# Point defects in crystals that contain titanium: gap between filled and empty levels and defect formation energy

We calculated gap between filled and empty levels and defect formation energy for 10 point defects in crystals that contain titanium with LDA, using the unnamed code. The table gives the results.

```
crystal     crystal structure                                                                 defect  gap between filled and empty levels (eV)  defect formation energy (eV)
Ba2TiSnO6               Fm-3m                                    Sn-on-Ti antisite, cell of 40 atoms                                      2.89                           5.0
Ba2ZrTiO6                P4mm                                           Ti vacancy, cell of 39 atoms                                      0.00                          16.6
ZrTi3O8                  Cmmm                      Zr-on-Ti antisite (site 1 of 2), cell of 48 atoms                                      2.04                          -0.9
LiTiPO5                  Pnma                              O vacancy (site 1 of 4), cell of 31 atoms                                      2.28                           5.0
BaSrTiSnO6               Pmm2                             O vacancy (next to 1 Ti), cell of 29 atoms                                      0.00                           6.5
Zr2HfTiO8                 I-4                                           Ti vacancy, cell of 47 atoms                                      0.00                          16.2
BaTiO3                   Amm2  Ti vacancy, +2.4% biaxial strain in the (001) plane, cell of 29 atoms                                      0.00                          15.0
TiO2                 P4_2/mnm                                            O vacancy, cell of 23 atoms                                      0.00                           5.3
TiSnS4                    I-4                                           Sn vacancy, cell of 29 atoms                                      0.66                           2.1
Hf3Ti3N4O6               Amm2                             O vacancy (next to 4 Ti), cell of 47 atoms                                      0.10                           5.5
```

Where the defect formation energy is higher, the gap between filled and empty levels is mostly smaller. One exception is the Sn-on-Ti antisite in Ba2TiSnO6 compared with the Zr-on-Ti antisite in ZrTi3O8: its defect formation energy is higher (5.0 eV against -0.9 eV), but its gap between filled and empty levels is larger (2.89 eV against 2.04 eV). All defects are neutral. Their energies refer to exchange of atoms with the pure elements.